A survey of elastic constant C13, density and elastic constant C33 in crystals of space group P3m1

For 18 crystals of space group P3m1, we collect here the elastic constant C13, density and elastic constant C33 as calculated with PET-OMat-S using UPET. Calculations of this kind do not tell us whether all of these crystals can actually be made, and some of them exist only on paper.

```
crystal	C13 (GPa)	density (g/cm³)	C33 (GPa)
TaW2MoCN3	181.1	13.78	727
ZrHfTi2Mo8	141.5	8.93	265
CoNi4Cu2Pt	116.8	10.76	308
CoNi3SiGe	104.9	8.22	310
Co7Cu3	90.2	9.00	310
NbSi4C5	87.2	3.91	448
AlCuAg2	73.2	8.05	167
Si3Sn2C5	57.8	4.95	408
LaLuS3	49.7	5.54	67
In3NiCu	46.6	8.19	159
Si12Sn3C	36.7	3.46	168
AlGa2Sb2N	36.6	5.01	104
Li3Cu5	34.0	5.57	130
CdPbSe2	27.1	5.68	50
AlGa5SbAs5	25.3	4.87	122
AlIn7Sb5P3	24.9	5.00	87
SiPb3Se	16.6	7.81	32
NaAsTeSe	12.5	3.64	33
```

The elastic constant C33 spans from 32 GPa for SiPb3Se up to 727 GPa for TaW2MoCN3. Broadly, crystals with a higher elastic constant C13 also tend to have a higher elastic constant C33. Not every crystal follows this pattern. Compare ZrHfTi2Mo8 and NbSi4C5, whose elastic constant C13 values are 141.5 GPa and 87.2 GPa, respectively. Although the elastic constant C13 of ZrHfTi2Mo8 is higher, its elastic constant C33 (265 GPa) is lower than that of NbSi4C5 (448 GPa). The 4 crystals that contain carbon have a mean elastic constant C33 of 438 GPa, compared with 153 GPa for the rest.